# Calculated density and lattice parameter a of crystals of space group P3m1 that contain nitrogen

For 7 crystals of space group P3m1 that contain nitrogen, the table lists density and lattice parameter a. These are calculated values, obtained with CHGNet 0.3.0 in the chgnet package. The mean atomic mass follows from the formula alone and needs no calculation of this kind.

| crystal | mean atomic mass (u) | density (g/cm³) | a (Å) |
|---|---|---|---|
| In2PN | 69 | 5.50 | 3.790 |
| ZnSnN2 | 53 | 6.25 | 3.405 |
| ScGa2InN4 | 44 | 5.47 | 3.358 |
| Al3InN4 | 31 | 4.38 | 3.231 |
| ZnGeN2 | 42 | 5.74 | 3.217 |
| GaAl3N4 | 26 | 3.94 | 3.151 |
| ZnSiN2 | 30 | 4.67 | 3.067 |

The lattice parameter a is largest for In2PN, at 3.790 Å, and smallest for ZnSiN2, at 3.067 Å. If you compare two crystals, the one with the higher mean atomic mass usually has the larger lattice parameter a as well. ZnGeN2 goes against this: its mean atomic mass is higher than that of Al3InN4 (42 u against 31 u), yet its lattice parameter a is smaller (3.217 Å against 3.231 Å).